**Table of volume per atom, maximum zone-centre phonon frequency without LO shift and longitudinal speed of sound for crystals that contain niobium**

For 7 crystals that contain niobium, the volume per atom, maximum zone-centre phonon frequency without LO shift and longitudinal speed of sound were calculated with MACE-MPA-0, using MACE, and are given below. The mean atomic mass in the table was not a result of the calculations but followed from the formula.

| crystal | structure | volume per atom (Å³) | max. phonon at Γ, no LO shift (cm⁻¹) | mean atomic mass (u) | longitudinal speed of sound (km/s) |
|---|---|---|---|---|---|
| TiNbSe4 | Pmn2_1 | 22.06 | 252 | 76.11 | 4.329 |
| ZrNbSiGe | Pmmm | 17.45 | 269 | 71.21 | 5.611 |
| Ti2NbRu3 | P4/mmm | 15.04 | 300 | 81.97 | 5.885 |
| NaLaNb2O6 | P4/mmm | 13.26 | 566 | 44.37 | 6.844 |
| TiNbO4 | Pmn2_1 | 11.50 | 585 | 34.13 | 7.737 |
| ZrNb2VN4 | P3m1 | 10.68 | 606 | 48.00 | 8.181 |
| TaNb2VO8 | Cmmm | 12.00 | 704 | 45.47 | 7.046 |

Without exception, the crystal ranked first in longitudinal speed of sound was last in volume per atom, and so on through the table. The highest longitudinal speed of sound in the table, 8.181 km/s, was found for ZrNb2VN4. The lowest, 4.329 km/s, was found for TiNbSe4. Splitting the table into the 3 crystals that contain oxygen and the rest gave mean longitudinal speeds of sound of 7.209 km/s and 6.002 km/s.